### Crystals with the cubic Laves structure: density, lattice parameter a, degree of spin polarisation near the Fermi level and net spin moment per atom

The table below lists the density, lattice parameter a, degree of spin polarisation near the Fermi level and net spin moment per atom of 21 crystals with the cubic Laves structure, all calculated with PBEsol in VASP 6.6.1.

| crystal | density (g/cm³) | a (Å) | degree of spin polarisation (%) | net moment per atom (μB) |
|---|---|---|---|---|
| Fe2Ni | 8.49 | 6.44 | 32.0 | 1.54 |
| AlCo2 | 6.86 | 6.55 | 50.4 | 0.77 |
| NbFe2 | 9.10 | 6.68 | 3.1 | 0.55 |
| TaFe2 | 12.91 | 6.70 | 16.8 | 0.77 |
| ZrMn2 | 8.04 | 6.93 | 35.9 | 0.46 |
| LuCo2 | 11.60 | 6.95 | 52.1 | 0.59 |
| LuMn2 | 10.99 | 7.01 | 33.5 | 0.17 |
| GdFe2 | 9.87 | 7.13 | 13.3 | 1.01 |
| GdMn2 | 9.70 | 7.15 | 2.2 | 0.77 |
| MgRu2 | 8.04 | 7.20 | 3.7 | 0.29 |
| ThFe2 | 12.00 | 7.25 | 53.7 | 0.97 |
| SrCo2 | 6.95 | 7.32 | 69.3 | 0.81 |
| Ti2Ta | 9.14 | 7.38 | 5.9 | 0.49 |
| GdRh2 | 11.61 | 7.46 | 1.6 | 2.33 |
| TiTa2 | 12.29 | 7.62 | 23.2 | 0.27 |
| ErAl2 | 6.21 | 7.79 | 75.7 | 0.83 |
| GdAl2 | 5.84 | 7.83 | 26.6 | 2.46 |
| Li2Ce | 3.82 | 8.12 | 65.5 | 0.61 |
| GdCd2 | 9.01 | 8.26 | 20.0 | 2.48 |
| CeMg2 | 4.09 | 8.50 | 65.7 | 0.35 |
| Li2Eu | 3.46 | 8.61 | 49.7 | 2.55 |

For this set of crystals, the lattice parameter a neither rises nor falls in any recognisable way with the net spin moment per atom. For the 5 crystals in the table that contain gadolinium, the net spin moment per atom averages 1.81 μB. The other crystals have a mean net spin moment per atom of 0.75 μB. Of all the crystals here, Li2Eu has the largest net spin moment per atom (2.55 μB), while LuMn2 has the smallest (0.17 μB).